# Computed volume per atom, density and formation energy for crystals of space group P6_3/mmc

What follows are the calculated volume per atom, density and formation energy of 12 crystals of space group P6_3/mmc. The method was WC, and the program was GPAW.

```
crystal   volume per atom (Å³)  density (g/cm³)  formation energy (eV/atom)
AlSn                      28.2              4.3                       0.292
HfW3C2                    13.2             15.8                       0.095
AuSn                      27.0              9.7                      -0.061
PbTe                      41.3              6.7                      -0.222
AlP                       19.5              2.5                      -0.345
YCrGe3                    17.5              6.8                      -0.415
BaNaPdH3                  15.7              4.7                      -0.446
BaLiPdH3                  14.2              4.9                      -0.489
LaCrGe3                   18.5              7.3                      -0.511
GaInO3                    11.8              6.6                      -1.768
ScN                       13.1              3.7                      -1.938
ScGaO3                    11.2              4.8                      -2.746
```

At the top of the volume per atom scale sits PbTe, with 41.3 Å³. At the bottom sits ScGaO3, with 11.2 Å³. As a rule, the volume per atom is larger where the formation energy is higher. HfW3C2 and LaCrGe3 break the pattern. The formation energy of HfW3C2, 0.095 eV/atom, is higher than the -0.511 eV/atom of LaCrGe3. Even so, its volume per atom is smaller: 13.2 Å³ against 18.5 Å³.